# The calculated band gaps of a set of crystals that contain sulfur

Using EV93 in VASP, we calculated the band gaps of 11 crystals that contain sulfur, and the results are collected in the table below. Each structure had first been relaxed with HSE06, a separate method from that used for the calculations themselves. The mean atomic mass in the table is not a calculated result, but follows directly from each formula.

| crystal | structure | band gap (eV) | mean atomic mass (u) |
|---|---|---|---|
| Li2SeC2SN2 | Pm | 4.4 | 22.12 |
| ZnS | R3m | 2.8 | 48.72 |
| AlAgS2 | I-42d | 2.6 | 49.74 |
| AlGaAg2S4 | I-4 | 2.1 | 55.09 |
| ZnAl4As4S | R3m | 1.9 | 50.51 |
| AgGaS2 | I-42d | 1.7 | 60.43 |
| Sc4ZnAs4S | R3m | 1.6 | 57.70 |
| Cu2SiS3 | Cmc2_1 | 1.5 | 41.89 |
| Sc2TeS2 | Immm | 1.1 | 56.33 |
| CuInS2 | I-42d | 0.5 | 60.62 |
| ZnIn4As4S | R3m | 0.4 | 85.64 |

No crystal in the table has a band gap above that of Li2SeC2SN2, which comes to 4.4 eV, and none falls below that of ZnIn4As4S, at 0.4 eV. As a loose trend, the band gap is smaller in those crystals whose mean atomic mass is higher. One pair that breaks the pattern is AlGaAg2S4 and Cu2SiS3. Although AlGaAg2S4 has a higher mean atomic mass (55.09 u, compared with 41.89 u for Cu2SiS3), its band gap is larger (2.1 eV, compared with 1.5 eV).